We report here the ionisation energy, electron affinity and minimum direct gap of 10 single layers. Each value comes from an HSE06 calculation run in VASP. The geometries were taken from an earlier relaxation with r2SCAN+rVV10.

```json
[
  {"crystal": "Ge4TeSe3", "ionisation energy (eV)": 4.74, "electron affinity (eV)": 3.1, "minimum direct gap (eV)": 1.59},
  {"crystal": "WTe2", "ionisation energy (eV)": 5.01, "electron affinity (eV)": 3.5, "minimum direct gap (eV)": 1.46},
  {"crystal": "SnSb2Te4", "ionisation energy (eV)": 5.06, "electron affinity (eV)": 4.2, "minimum direct gap (eV)": 0.96},
  {"crystal": "Tl2O", "ionisation energy (eV)": 5.18, "electron affinity (eV)": 3.8, "minimum direct gap (eV)": 1.40},
  {"crystal": "PbSb2Te4", "ionisation energy (eV)": 5.36, "electron affinity (eV)": 4.2, "minimum direct gap (eV)": 1.32},
  {"crystal": "Ge2Bi2Se5", "ionisation energy (eV)": 5.86, "electron affinity (eV)": 4.8, "minimum direct gap (eV)": 1.14},
  {"crystal": "SnO", "ionisation energy (eV)": 5.95, "electron affinity (eV)": 2.6, "minimum direct gap (eV)": 3.68},
  {"crystal": "Sc2Ge2Se5", "ionisation energy (eV)": 6.09, "electron affinity (eV)": 4.7, "minimum direct gap (eV)": 1.34},
  {"crystal": "TiGeO3", "ionisation energy (eV)": 6.36, "electron affinity (eV)": 3.6, "minimum direct gap (eV)": 3.12},
  {"crystal": "PbIF", "ionisation energy (eV)": 7.17, "electron affinity (eV)": 4.0, "minimum direct gap (eV)": 3.64}
]
```

There is a general tendency for the minimum direct gap to be smaller in crystals whose electron affinity is larger. An exception is found in PbIF and WTe2. The electron affinity is 4.0 eV for PbIF and 3.5 eV for WTe2, so PbIF has the larger electron affinity, while its minimum direct gap, 3.64 eV, is larger than that of WTe2, 1.46 eV. The largest electron affinity in the table belongs to Ge2Bi2Se5, at 4.8 eV, and the smallest to SnO, at 2.6 eV. Among the entries, 3 contain oxygen. Their mean electron affinity is 3.3 eV, compared with 4.1 eV for the rest.